Worked example: formation energy, Fermi velocity, density and mean nearest-neighbour distance of crystals that contain gallium

The table below lists the formation energy, Fermi velocity, density and mean nearest-neighbour distance of 6 crystals that contain gallium, all calculated with PBE+D3(BJ) in Quantum ESPRESSO.

| crystal | structure | formation energy (eV/atom) | mean Fermi velocity (×10⁵ m/s) | density (g/cm³) | mean nearest-neighbour distance (Å) |
|---|---|---|---|---|---|
| GaAuO2 | P4mm | -0.36 | 2.215 | 9.40 | 2.0651 |
| GaAgO2 | P4/mmm | -0.69 | 1.976 | 6.75 | 2.0764 |
| GaN | WC type | 0.35 | 4.886 | 6.91 | 2.1637 |
| GaSbAs2 | P3m1 | 0.06 | 5.574 | 5.09 | 2.5381 |
| GaAuTeSe | R3m | -0.06 | 4.208 | 7.89 | 2.5386 |
| AlGa | R-3m | 0.03 | 14.135 | 4.85 | 2.8355 |

In most cases, the crystal with the higher formation energy also has the higher Fermi velocity. The tendency does not hold for GaN and AlGa. The formation energy of GaN is higher, 0.35 eV/atom against 0.03 eV/atom, but its Fermi velocity, 4.886 ×10⁵ m/s, is lower than that of AlGa, 14.135 ×10⁵ m/s. No crystal in the table exceeds GaN in formation energy (0.35 eV/atom), and none falls below GaAgO2 (-0.69 eV/atom).